Here 12 crystals of three elements are compared by their elastic constant C33, bulk modulus and maximum zone-centre phonon frequency without LO shift, each value calculated with PET-MAD-S 1.6 as implemented in UPET.

```
crystal	C33 (GPa)	bulk modulus (GPa)	max. phonon at Γ, no LO shift (cm⁻¹)
CsTlF2 (P4/mmm)	60	30.17	200.6
W2MoN3 (P3m1)	580	251.77	728.0
Hg2PbP2 (P-4m2)	99	64.74	197.9
LiBiBr6 (R-3)	28	14.49	207.7
ZrAlN2 (R-3m)	555	239.07	734.2
Ta3VS10 (P-4)	30	31.31	484.6
ZrAuPb2 (P4/nmm)	85	62.10	135.2
Pt2Bi3Sb (R-3)	145	94.02	170.5
LiMgC12 (P6/mmm)	121	141.36	1275.6
CdSiAs2 (I-42d)	83	63.84	380.4
Ta3NbC4 (P4/mmm)	594	246.06	584.8
MgSn2Bi2 (R-3m)	53	39.58	155.5
```

Bulk modulus and elastic constant C33 tend to move together here, a higher bulk modulus mostly coming with a higher elastic constant C33. Compare W2MoN3 with Ta3NbC4. With 251.77 GPa against 246.06 GPa, W2MoN3 has the higher bulk modulus, and still its elastic constant C33 is lower: 580 GPa against 594 GPa. Of all entries, Ta3NbC4 shows the highest elastic constant C33 (594 GPa), while LiBiBr6 shows the lowest (28 GPa).